## Calculated volume per atom and density of crystals of space group Fmmm

For 12 crystals of space group Fmmm, the volume per atom and density given here were calculated with r2SCAN, using VASP. The column giving the mean atomic mass follows from the formula and therefore carries no computational uncertainty.

| crystal | volume per atom (Å³) | density (g/cm³) | mean atomic mass (u) |
|---|---|---|---|
| Hf | 24.2 | 12.25 | 178 |
| B | 6.8 | 2.65 | 11 |
| Re | 15.8 | 19.60 | 186 |
| Te | 33.7 | 6.29 | 128 |
| ZrB2 | 12.5 | 5.00 | 38 |
| In | 27.6 | 6.91 | 115 |
| Ti | 18.6 | 4.28 | 48 |
| Cu | 12.1 | 8.72 | 64 |
| W | 15.9 | 19.19 | 184 |
| Se | 28.3 | 4.64 | 79 |
| Mg | 23.8 | 1.70 | 24 |
| Sb | 26.9 | 7.51 | 122 |

A tendency can be seen for the mean atomic mass to be higher in those crystals whose density is higher. An exception is Cu compared with Te: its density is higher, 8.72 g/cm³ against 6.29 g/cm³, yet its mean atomic mass, 64 u, is lower than the 128 u of Te. For Te, the volume per atom is 33.7 Å³, while for Cu it is 12.1 Å³. This difference accounts for the lower density of Te, despite its heavier atoms. At the upper end of the density values stands Re, with 19.60 g/cm³. At the lower end stands Mg, with 1.70 g/cm³.